## Crystals that contain germanium: longitudinal speed of sound, bulk modulus and Debye temperature

The longitudinal speed of sound, bulk modulus and Debye temperature below were calculated for 20 crystals that contain germanium with PBEsol, using the unnamed plane-wave code. Unlike the other columns, the mean atomic mass is taken from the formula.

```
crystal	structure	longitudinal speed of sound (km/s)	bulk modulus (GPa)	elastic Debye temperature (K)	mean atomic mass (u)
Li2GeSe3	Cm	2.86	23	154.42	54
Ag2HgGeSe4	I-42m	3.42	56	170.80	101
In2GeTe	I-42d	3.49	42	194.08	107
CdAg2GeSe2S2	Fmm2	3.90	61	201.34	78
Ag2GeO3	Pmmn	4.47	103	275.59	56
Cu2GeSe2S	Cmc2_1	4.61	74	292.34	65
TiMoGe	P3m1	5.04	156	244.77	72
TiWGe	P-62m	5.18	198	342.14	101
Si5GeSn2	Cmm2	5.78	73	386.55	56
Fe3Ge2	P-6m2	5.80	166	440.36	63
WMoSiGe	Pmm2	5.84	213	430.27	95
Cr3Ge2	P-6m2	6.26	195	437.28	60
WMoSiGe3	Amm2	6.37	195	536.12	88
Si7Ge5	P3m1	6.61	83	473.04	47
Ca6SiGeO2	P4/mmm	6.67	64	504.29	37
W2Si3Ge	Amm2	6.69	222	576.78	87
HfGeO4	Pmn2_1	6.85	224	560.72	53
SiGeSnN4	P2_1/m	7.14	176	493.07	39
GeO2	Pbcn	8.16	240	727.79	35
Mg4SiGeO8	F-43m	8.95	174	805.45	23
```

Mg4SiGeO8 has the highest Debye temperature in the table, 805.45 K, and Li2GeSe3 the lowest Debye temperature, 154.42 K. On the whole, the longitudinal speed of sound is higher where the Debye temperature is higher. WMoSiGe3 and SiGeSnN4 are an exception. With 536.12 K against 493.07 K, WMoSiGe3 has the higher Debye temperature, yet its longitudinal speed of sound of 6.37 km/s is lower than the 7.14 km/s of SiGeSnN4.

These calculations say nothing about whether each crystal can be made, and some of them have only been proposed on paper.